### Crystals of space group P1: volume per atom, band gap and density

The table holds calculated volume per atom, band gap and density for 11 crystals of space group P1. The method was r2SCAN, and the program was VASP. Unlike the other values, the mean atomic mass follows directly from the formula.

| crystal | volume per atom (Å³) | band gap (eV) | density (g/cm³) | mean atomic mass (u) |
|---|---|---|---|---|
| Sr3CaIn2Pd4 | 25.1 | 0.0 | 6.331 | 95.83 |
| ZnCu2GeTeSe3 | 23.1 | 0.3 | 5.662 | 78.70 |
| Si3Ge5SnPb | 24.3 | 0.5 | 5.280 | 77.33 |
| Al2TeSe2 | 27.8 | 2.5 | 4.057 | 67.90 |
| Ta3NbO10 | 12.0 | 3.4 | 7.841 | 56.84 |
| Zn2Ag4Si2S7O | 20.1 | 2.1 | 4.434 | 53.68 |
| Nb2SbAsO8 | 13.5 | 2.0 | 5.242 | 42.54 |
| ZnCd3Si2Ge2O12 | 9.6 | 2.8 | 6.916 | 39.80 |
| AlInPO5 | 11.5 | 3.5 | 4.551 | 31.60 |
| SiGeSO3 | 17.2 | 4.2 | 2.911 | 30.13 |
| Al3InP2O10 | 10.3 | 4.2 | 4.224 | 26.11 |

Al2TeSe2 has the largest volume per atom in the table, 27.8 Å³. The smallest volume per atom belongs to ZnCd3Si2Ge2O12, with 9.6 Å³. There is a trend. A higher mean atomic mass tends to go with a larger volume per atom. The trend fails for ZnCu2GeTeSe3 and Al2TeSe2. Their mean atomic mass values are 78.70 u and 67.90 u. Their volume per atom values are 23.1 Å³ and 27.8 Å³. The volume per atom of ZnCu2GeTeSe3 is smaller, although its mean atomic mass is higher. Now group the crystals. Those that contain oxygen number 7. Their volume per atom averages 13.5 Å³, against 25.1 Å³ for the others.